# Results for films with (010) faces that contain germanium: density of states near the Fermi level and mean nearest-neighbour distance

Calculated density of states near the Fermi level and mean nearest-neighbour distance for 8 films with (010) faces that contain germanium are tabulated here. Method: PBEsol, program: CP2K.

| crystal | crystal structure | film | DOS within 0.2 eV of the Fermi level (states/eV per atom) | mean nearest-neighbour distance (Å) |
|---|---|---|---|---|
| GeC3N4(010) | – | 11 Å, Ge at the surface | 0.180 | 1.5004 |
| Cu2GeSe2S(010) | Imm2 | 11.5 Å | 0.213 | 2.2847 |
| Si3Ge4Sn2C(010) | Imm2 | 6.0 Å | 0.400 | 2.3731 |
| Ru2SiGe(010) | Pmn2_1 | 11.7 Å | 0.639 | 2.4524 |
| PtIrGe2(010) | Pmn2_1 | 11.0 Å | 0.511 | 2.4856 |
| PtGe2(010) | Pnnm | 9.3 Å | 0.597 | 2.5002 |
| TiGe2(010) | Fddd | 10.7 Å | 0.519 | 2.6179 |
| YGe(010) | Cmcm | 10.8 Å | 0.530 | 2.8460 |

Crystals with a higher density of states near the Fermi level mostly have a larger mean nearest-neighbour distance. Not every pair follows this. For Ru2SiGe(010) the density of states near the Fermi level is 0.639 states/eV per atom, for TiGe2(010) it is 0.519 states/eV per atom, yet the mean nearest-neighbour distance of Ru2SiGe(010), at 2.4524 Å, is smaller than the 2.6179 Å of TiGe2(010). YGe(010) has the largest mean nearest-neighbour distance (2.8460 Å), GeC3N4(010) the smallest (1.5004 Å).